Crystals that contain zinc, computed density, effective electron mass and minimum direct gap

Calculated density, effective electron mass and minimum direct gap for 14 crystals that contain zinc follow. Method: PBEsol, program: unnamed code.

| crystal | structure | density (g/cm³) | electron mass (mₑ) | minimum direct gap (eV) |
|---|---|---|---|---|
| Mg3Zn3SeS5 | P3m1 | 3.29 | 0.189 | 1.81 |
| Mg3Zn2CdSe3S3 | P31m | 3.84 | 0.148 | 1.74 |
| MgZn5Se2S4 | P3m1 | 4.24 | 0.153 | 1.60 |
| Ca2ZnO3 | P-3m1 | 4.43 | 0.377 | 3.31 |
| Mg2Zn3Se5 | R3m | 4.46 | 0.124 | 1.50 |
| SrZnF4 | Cmc2_1 | 4.64 | 0.525 | 4.66 |
| MgZn3Te4 | P6_3mc | 5.19 | 0.110 | 1.39 |
| Zn5Te3S2 | R3m | 5.28 | 0.105 | 0.30 |
| Zn2Cd5Se6S | R3m | 5.49 | 0.066 | 0.56 |
| Zn5Te2Se3 | R3m | 5.54 | 0.081 | 0.50 |
| Mg2ZnCdO4 | C2/m | 5.74 | 0.210 | 1.32 |
| ZnGa2SnN4 | I-42m | 6.39 | 0.087 | 0.68 |
| ZnAu2SiSe2S2 | C2 | 6.81 | 0.179 | 0.79 |
| TaZn2N3 | C2/m | 9.49 | 0.657 | 0.99 |

In most pairs of crystals, the one with the larger minimum direct gap has the lower density. TaZn2N3 and Zn5Te3S2 go against this tendency. TaZn2N3 has the larger minimum direct gap (0.99 eV against 0.30 eV), yet its density is higher: 9.49 g/cm³ against 5.28 g/cm³. The largest minimum direct gap in the table belongs to SrZnF4 (4.66 eV), the smallest to Zn5Te3S2 (0.30 eV).

These calculations do not show whether every one of these crystals can be made. Some exist only on paper.